## Crystals of space group P-3m1 that contain ruthenium: calculated density of states near the Fermi level, maximum atomic spin moment and degree of spin polarisation near the Fermi level

Using SIESTA at the LDA level, we have calculated the density of states near the Fermi level, maximum atomic spin moment and degree of spin polarisation near the Fermi level of 6 crystals of space group P-3m1 that contain ruthenium. The results are collected in the table below. Structural relaxation was carried out beforehand at the PBE level.

| crystal | DOS within 0.2 eV of the Fermi level (states/eV per atom) | max. spin moment of an atom (μB) | degree of spin polarisation (%) |
|---|---|---|---|
| Cu2Ru3 | 1.590 | 0.214 | 0.45 |
| Co2Ru3 | 1.583 | 0.646 | 22.18 |
| MnCo2RuPb2 | 0.585 | 3.345 | 33.08 |
| MnCo2RuSi2 | 0.566 | 2.896 | 48.33 |
| MnCo2RuGe2 | 0.520 | 2.999 | 60.12 |
| MnCo2RuSn2 | 0.498 | 3.256 | 49.94 |

On the whole, the data show an inverse tendency, with a lower degree of spin polarisation near the Fermi level mostly found alongside a higher density of states near the Fermi level. Comparing MnCo2RuGe2 with MnCo2RuSn2 illustrates a departure from the trend. With a density of states near the Fermi level of 0.520 states/eV per atom against 0.498 states/eV per atom, MnCo2RuGe2 might be expected to follow the pattern, yet its degree of spin polarisation near the Fermi level of 60.12 % is higher than the 49.94 % found for MnCo2RuSn2.